## Computed outward shift of the neighbours, gap between filled and empty levels and maximum shift of a host atom across point defects in crystals that contain oxygen

Calculations with PBE in VASP 6.6.1 gave the outward shift of the neighbours, gap between filled and empty levels and maximum shift of a host atom of 9 point defects in crystals that contain oxygen, which are listed here.

| crystal | crystal structure | defect | mean outward shift of neighbours (Å) | gap between filled and empty levels (eV) | max. shift of a host atom (Å) |
|---|---|---|---|---|---|
| ScIn3O6 | R3 | In vacancy (site 1 of 3), cell of 29 atoms | 0.250 | 0.00 | 0.32 |
| ScInCdO4 | Imma | In-on-Sc antisite, cell of 28 atoms | 0.058 | 1.64 | 0.06 |
| ZnIn2GeO6 | R-3 | In-on-Ge antisite, cell of 40 atoms | 0.187 | 0.00 | 0.20 |
| Ta2Cd2O7 | Fd-3m | Cd vacancy, cell of 43 atoms | 0.413 | 0.00 | 0.41 |
| Mg4MnO5 | R-3m | Mg vacancy (site 1 of 2), cell of 39 atoms | 0.214 | 0.06 | 0.35 |
| MgZnO2 | R3m | O vacancy (next to 3 Mg and 1 Zn), cell of 27 atoms | -0.047 | 1.91 | 0.29 |
| AlGaIn2O6 | Cm | Al-on-In antisite (4-fold site), cell of 30 atoms | -0.249 | 1.70 | 0.37 |
| Y2TaNbO8 | P2 | Nb-on-Y antisite (site 2 of 2), cell of 24 atoms | -0.030 | 0.00 | 0.31 |
| MgZnCd2O4 | Pm | Zn-on-Cd antisite (site 2 of 2), cell of 32 atoms | -0.185 | 0.59 | 0.22 |

Across the table, the gap between filled and empty levels generally falls as the outward shift of the neighbours rises. The tendency does not hold for the Mg vacancy in Mg4MnO5 and the Nb-on-Y antisite in Y2TaNbO8. Although the Mg vacancy in Mg4MnO5 has the larger outward shift of the neighbours, 0.214 Å compared with -0.030 Å, its gap between filled and empty levels of 0.06 eV is larger than the 0.00 eV of the Nb-on-Y antisite in Y2TaNbO8.